The table below lists the work function, density of states near the Fermi level and mean nearest-neighbour distance of 13 films that contain antimony, all calculated with PBEsol in VASP.

```
crystal          crystal structure                    film  work function (eV)  DOS within 0.2 eV of the Fermi level (states/eV per atom)  mean nearest-neighbour distance (Å)
NaMnSb(100)                 P4/nmm                   8.7 Å                3.38                                                      0.735                                 2.72
CdSnSb2(11-20)                P3m1                   6.9 Å                4.88                                                      0.672                                 2.79
NiSnSb2(11-20)                 R3m                   8.4 Å                4.22                                                      0.604                                 2.55
CoSb2(001)                  P2_1/c                   8.6 Å                4.54                                                      0.587                                 2.45
Sc2GaPd2Sb(110)                  –  9 Å, Ga at the surface                3.56                                                      0.548                                 2.59
KNi2Sb2P2(100)                Immm                  15.7 Å                3.93                                                      0.466                                 2.43
SbSe3(100)                  P4/mmm                   8.7 Å                4.54                                                      0.458                                 2.66
SnSb(100)                    I-4m2                  11.9 Å                4.24                                                      0.450                                 2.93
GaInSb2(010)                    Cm                  11.4 Å                4.30                                                      0.422                                 2.87
PtSb2(11-20)                 P-3m1                   3.9 Å                4.66                                                      0.344                                 2.60
CuSb(001)                        –  7 Å, Sb at the surface                3.10                                                      0.286                                 2.52
InBSbN(11-20)                 P3m1                   5.4 Å                4.59                                                      0.218                                 1.81
MgCuSb(110)           half-Heusler                   8.7 Å                3.90                                                      0.168                                 2.61
```

NaMnSb(100) has the highest density of states near the Fermi level in the table, at 0.735 states/eV per atom, and MgCuSb(110) the lowest, at 0.168 states/eV per atom. Whatever the mean nearest-neighbour distance, the density of states near the Fermi level seems to go its own way in this table. Among the 3 crystals that contain tin, the mean density of states near the Fermi level is 0.575 states/eV per atom. The remaining crystals average 0.423 states/eV per atom.